The following table reports calculated change in volume per atom, distance to the site's neighbours and density of states near the Fermi level for 13 point defects in crystals that contain bismuth, obtained with PBEsol in VASP.

```
crystal     crystal structure                      defect  change in volume (%)  mean distance to neighbours (Å)  DOS within 0.4 eV of the Fermi level (states/eV per atom)
LaTi2BiO6                 R32  Cl-doped, cell of 30 atoms                 5.133                           2.5046                                                        0.4
SrHfNi2Bi2                R3m                    12.5% Al                 4.038                           2.7531                                                        0.4
In3Bi3S8                 R-3m  Pb-doped, cell of 28 atoms                 1.206                           2.9283                                                        0.2
GaBi              zinc blende  In-doped, cell of 32 atoms                 1.194                           2.8797                                                        0.1
Ga2InBi2Sb               P3m1  Si-doped, cell of 24 atoms                 0.470                           2.7401                                                        0.2
CuBi2                  I4/mcm  Pt-doped, cell of 24 atoms                 0.239                           2.9621                                                        0.5
Cu2AuBi3                P-3m1                    8.33% Li                 0.200                           2.8239                                                        0.4
NaBi                   P4/mmm  Cd-doped, cell of 32 atoms                -0.588                           3.3701                                                        0.4
Rh3Bi2S2                 C2/m                    12.5% Sn                -0.654                           2.8130                                                        0.5
PtBiSb                     R3                      25% In                -0.974                           2.7949                                                        0.4
Ni2BiAs                 P-6m2  In-doped, cell of 32 atoms                -0.994                           2.5841                                                        0.6
CaHgBi           half-Heusler  Zn-doped, cell of 24 atoms                -1.261                           2.9851                                                        0.5
PtBi                NiAs type                      25% Sn                -2.697                           2.8189                                                        0.4
```

Among the crystals considered, Cd-doped NaBi has the largest distance to the site's neighbours (3.3701 Å), whereas Cl-doped LaTi2BiO6 has the smallest distance to the site's neighbours (2.5046 Å). Within this set, the distance to the site's neighbours and the change in volume per atom show no clear relation to each other.